### Calculated longitudinal speed of sound, Poisson's ratio and volume per atom for crystals that contain phosphorus

The longitudinal speed of sound, Poisson's ratio and volume per atom of 10 crystals that contain phosphorus were calculated with PET-OMat-S in UPET 0.3.1 and are gathered in the table that follows.

```json
[
  {"crystal": "WPO5", "structure": "P4/nmm", "longitudinal speed of sound (km/s)": 6.9, "Poisson's ratio": 0.29, "volume per atom (Å³)": 12.1},
  {"crystal": "Al4GaAsP4", "structure": "Cm", "longitudinal speed of sound (km/s)": 6.9, "Poisson's ratio": 0.26, "volume per atom (Å³)": 21.4},
  {"crystal": "Al3AsPN", "structure": "P3m1", "longitudinal speed of sound (km/s)": 6.7, "Poisson's ratio": 0.31, "volume per atom (Å³)": 18.0},
  {"crystal": "Ta3Nb5P8", "structure": "P3m1", "longitudinal speed of sound (km/s)": 6.6, "Poisson's ratio": 0.24, "volume per atom (Å³)": 16.1},
  {"crystal": "AlGaInP3", "structure": "P3m1", "longitudinal speed of sound (km/s)": 5.8, "Poisson's ratio": 0.26, "volume per atom (Å³)": 22.7},
  {"crystal": "AlGa3In2P6", "structure": "Pm", "longitudinal speed of sound (km/s)": 5.6, "Poisson's ratio": 0.26, "volume per atom (Å³)": 22.6},
  {"crystal": "AlGa2In3P6", "structure": "Pm", "longitudinal speed of sound (km/s)": 5.4, "Poisson's ratio": 0.27, "volume per atom (Å³)": 23.5},
  {"crystal": "In4SbAsP2", "structure": "C2", "longitudinal speed of sound (km/s)": 4.0, "Poisson's ratio": 0.28, "volume per atom (Å³)": 29.6},
  {"crystal": "HgP2", "structure": "P4_32_12", "longitudinal speed of sound (km/s)": 3.9, "Poisson's ratio": 0.28, "volume per atom (Å³)": 23.8},
  {"crystal": "Cd2Ge2BiAs2P", "structure": "C2", "longitudinal speed of sound (km/s)": 3.7, "Poisson's ratio": 0.29, "volume per atom (Å³)": 27.7}
]
```

The highest Poisson's ratio in the set belongs to Al3AsPN (0.31), and the lowest belongs to Ta3Nb5P8 (0.24). Within this table there is no discernible connection between the longitudinal speed of sound and the Poisson's ratio. Separating out the 4 crystals that contain gallium gives a mean Poisson's ratio of 0.26 for that group and 0.28 for the remainder.